# Table of band gap and maximum zone-centre phonon frequency without LO shift for crystals that contain gallium

None of the numbers below were measured. The band gap and maximum zone-centre phonon frequency without LO shift of these 9 crystals that contain gallium were calculated with PBEsol+D3(BJ) in SIESTA.

| crystal | structure | band gap (eV) | max. phonon at Γ, no LO shift (cm⁻¹) |
|---|---|---|---|
| GaInAs2 | P3m1 | 0.0 | 256 |
| Ga2TeSe | R3m | 0.2 | 305 |
| GaInS2 | R3m | 1.0 | 339 |
| GaInSbAs | Pmm2 | 0.0 | 235 |
| GaP | zinc blende | 1.5 | 373 |
| Ga2AsP | R3m | 1.1 | 366 |
| GaInSe2 | R3m | 0.3 | 276 |
| GaBSbP | R3m | 0.7 | 714 |
| GaSb | wurtzite | 0.2 | 236 |

Among the 3 crystals that contain phosphorus, the mean band gap is 1.1 eV. The remaining crystals average 0.3 eV. Crystals with a larger band gap tend to have a higher maximum zone-centre phonon frequency without LO shift as well, though not in every case. Ga2AsP and GaBSbP go against this trend. Ga2AsP has the larger band gap (1.1 eV against 0.7 eV), yet its maximum zone-centre phonon frequency without LO shift is lower, at 366 cm⁻¹ against 714 cm⁻¹.

Band gaps calculated with PBEsol+D3(BJ) usually come out smaller than measured ones.